### The volume per atom and density of crystals that contain cobalt from calculation

Calculations with Quantum ESPRESSO 7.5 at the WC level supply the volume per atom and density of the 10 crystals that contain cobalt assembled in the table. The column of mean atomic masses derives from the formulas and not from the calculations.

| crystal | volume per atom (Å³) | density (g/cm³) | mean atomic mass (u) |
|---|---|---|---|
| CoO (R-3m) | 8.8 | 7.06 | 37.5 |
| CoO (P4_2/mmc) | 9.2 | 6.74 | 37.5 |
| CoPdO2 (R-3m) | 10.2 | 8.07 | 49.3 |
| CoNi (P4/mmm) | 10.4 | 9.35 | 58.8 |
| CoTc (P4/mmm) | 12.0 | 10.85 | 78.0 |
| CoSi (NiAs type) | 12.1 | 5.98 | 43.5 |
| CoPdSO (R3m) | 12.5 | 7.07 | 53.4 |
| CoTc3 (Cu3Au type) | 13.1 | 11.21 | 87.5 |
| CoPt (CsCl type) | 13.2 | 16.02 | 127.0 |
| HfCoBi (half-Heusler) | 19.2 | 12.85 | 148.8 |

The data suggest that the volume per atom is generally larger in crystals whose mean atomic mass is higher. A counterexample is provided by CoNi, whose mean atomic mass is higher than that of CoSi (58.8 u against 43.5 u) while its volume per atom is smaller (10.4 Å³ against 12.1 Å³).